Crystals of space group P3m1 that contain iridium: density of states near the Fermi level and lattice parameter c

I ran LDA calculations in SIESTA 5.4.2 for 6 crystals of space group P3m1 that contain iridium, and the table collects the resulting density of states near the Fermi level and lattice parameter c.

| crystal | DOS within 0.2 eV of the Fermi level (states/eV per atom) | c (Å) |
|---|---|---|
| CoNiCuIr | 1.2 | 8.0621 |
| CoCuRhIr | 1.1 | 8.2672 |
| AlCoCuIr | 0.9 | 8.0240 |
| CoCuAgIr | 1.0 | 8.4981 |
| Ir2TeSe3 | 0.7 | 11.6732 |
| Al3Cu3Ir2 | 0.3 | 7.5292 |

In this table there is no clear relation between the lattice parameter c and the density of states near the Fermi level. The largest lattice parameter c in the table belongs to Ir2TeSe3 (11.6732 Å), and the smallest to Al3Cu3Ir2 (7.5292 Å).

Keep in mind that these results say nothing about whether each crystal can be made. Some of them exist only on paper.